**Calculated minimum direct gap, ionisation energy, mean nearest-neighbour distance and surface energy for films with (101) faces**

Below are minimum direct gap, ionisation energy, mean nearest-neighbour distance and surface energy of 6 films with (101) faces. All values were calculated in VASP with LDA.

<table>
<tr><th>crystal</th><th>crystal structure</th><th>film</th><th>minimum direct gap (eV)</th><th>ionisation energy (eV)</th><th>mean nearest-neighbour distance (Å)</th><th>surface energy (J/m²)</th></tr>
<tr><td>Mg4SiGe(101)</td><td>P4/mmm</td><td>3.6 Å</td><td>0.69</td><td>3.7</td><td>2.673</td><td>0.74</td></tr>
<tr><td>InTlSe2(101)</td><td>I4/mcm</td><td>7.6 Å</td><td>1.35</td><td>5.1</td><td>2.672</td><td>0.57</td></tr>
<tr><td>YClO(101)</td><td>P4/nmm</td><td>13.2 Å</td><td>4.35</td><td>6.4</td><td>2.386</td><td>1.18</td></tr>
<tr><td>Bi2SeO2(101)</td><td>I4/mmm</td><td>3.7 Å</td><td>1.94</td><td>5.3</td><td>2.265</td><td>0.54</td></tr>
<tr><td>GeO2(101)</td><td>rutile</td><td>7.2 Å</td><td>1.19</td><td>7.8</td><td>1.827</td><td>1.98</td></tr>
<tr><td>SiO2(101)</td><td>P4_12_12</td><td>8.0 Å</td><td>5.37</td><td>8.9</td><td>1.625</td><td>1.03</td></tr>
</table>

In most cases a crystal with a larger minimum direct gap also has a higher ionisation energy. Compared with GeO2(101), Bi2SeO2(101) has the larger minimum direct gap (1.94 eV against 1.19 eV), yet its ionisation energy of 5.3 eV is lower than the 7.8 eV of GeO2(101).